**Defect formation energy and density of states near the Fermi level in a set of point defects in crystals that contain carbon**

We used Quantum ESPRESSO with PBE to calculate the defect formation energy and density of states near the Fermi level of 16 point defects in crystals that contain carbon. The table shows what came out.

| crystal | crystal structure | defect | defect formation energy (eV) | DOS within 0.4 eV of the Fermi level (states/eV per atom) |
|---|---|---|---|---|
| TaSiC2 | P3m1 | Si vacancy (site 1 of 2), +1.5% biaxial strain in the (0001) plane, cell of 31 atoms | 5.5 | 0.4 |
| Hf4Al2CN | P-3m1 | N vacancy, cell of 31 atoms | 4.4 | 0.4 |
| Zr3CN | R3c | N vacancy, cell of 29 atoms | 3.4 | 0.6 |
| Zr4HfCN4 | Cm | N vacancy (site 4 of 4), cell of 29 atoms | 3.2 | 0.3 |
| Ta2Mo2CN3 | P3m1 | N vacancy (site 2 of 3), cell of 31 atoms | 3.1 | 0.4 |
| ScTaInC | P-6m2 | C vacancy, cell of 31 atoms | 3.0 | 0.4 |
| TaC | I4/mmm | O interstitial, −1.6% biaxial strain in the (001) plane, cell of 33 atoms | 2.8 | 0.3 |
| TiNbCN | R3m | C-on-N antisite, cell of 28 atoms | 1.2 | 0.3 |
| LaC2 | I4/mmm | C vacancy, cell of 23 atoms | 0.9 | 0.3 |
| ZrTaC2 | R-3m | C vacancy, cell of 27 atoms | 0.8 | 0.3 |
| Nb5CN4 | I4/m | Nb vacancy (next to 2 C and 4 N), cell of 29 atoms | 0.7 | 0.3 |
| ZrTiC2 | P4/mmm | C vacancy (next to 4 Ti and 2 Zr), cell of 31 atoms | 0.5 | 0.3 |
| TaNbC2 | R-3m | C vacancy (next to 6 Nb), cell of 31 atoms | 0.2 | 0.3 |
| HfTiC2 | R-3m | Hf-on-Ti antisite, cell of 28 atoms | −0.1 | 0.2 |
| HfTa3C4 | R-3m | Hf-on-Ta antisite (site 1 of 2), cell of 32 atoms | −0.7 | 0.3 |
| Si2GeC | P3m1 | Ge-on-C antisite, cell of 36 atoms | −0.7 | 0.2 |

Most of the time, the crystals whose defect formation energy is higher are also the ones whose density of states near the Fermi level is higher. This does not hold for the Si vacancy in TaSiC2 and the N vacancy in Zr3CN, though: the defect formation energy of the Si vacancy in TaSiC2 is higher (5.5 eV compared with 3.4 eV), yet its density of states near the Fermi level is lower than that of the N vacancy in Zr3CN (0.4 states/eV per atom compared with 0.6 states/eV per atom).

The defects are neutral, and their energies refer to atoms exchanged with the pure elements.